# Volume per atom and formation energy of crystals of space group P2/m

The table lists volume per atom and formation energy for 15 crystals of space group P2/m, calculated with PBEsol in GPAW 26.7.0.

```
crystal      volume per atom (Å³)  formation energy (eV/atom)
SrHf5                        24.2                        0.36
Na3Li3I2Cl4                  22.4                       -1.67
InAu3Sb                      21.7                       -0.08
CuAu3Sn4                     21.5                       -0.18
CuAgAu2Sn4                   21.4                       -0.14
CoNiAu2Sn4                   19.1                       -0.24
Zn2PbN2                      14.4                        0.50
Ti3Al6Ni2W                   14.4                       -0.39
Al2Cu                        14.3                       -0.09
BiVO4                        12.7                       -1.65
ZrHf2TiO8                    12.0                       -3.37
ZrHf2TiN4                    11.1                       -1.89
HfNb7N8                      10.6                       -1.30
TiV3O8                        9.9                       -2.54
ZrSi2GeO8                     9.5                       -2.56
```

There is a general tendency for a larger volume per atom to go with a higher formation energy. The tendency does not hold for Na3Li3I2Cl4 and Al2Cu. Although the volume per atom of Na3Li3I2Cl4 is larger (22.4 Å³ compared with 14.3 Å³), its formation energy of -1.67 eV/atom is lower than the -0.09 eV/atom of Al2Cu. Averaged over the 4 crystals that contain oxygen, the formation energy is -2.53 eV/atom, while the remaining crystals average -0.47 eV/atom. Among these crystals, Zn2PbN2 has the highest formation energy, 0.50 eV/atom, and ZrHf2TiO8 has the lowest, -3.37 eV/atom. It should be kept in mind that these calculations say nothing about whether each crystal can actually be made. Some of them are known only on paper.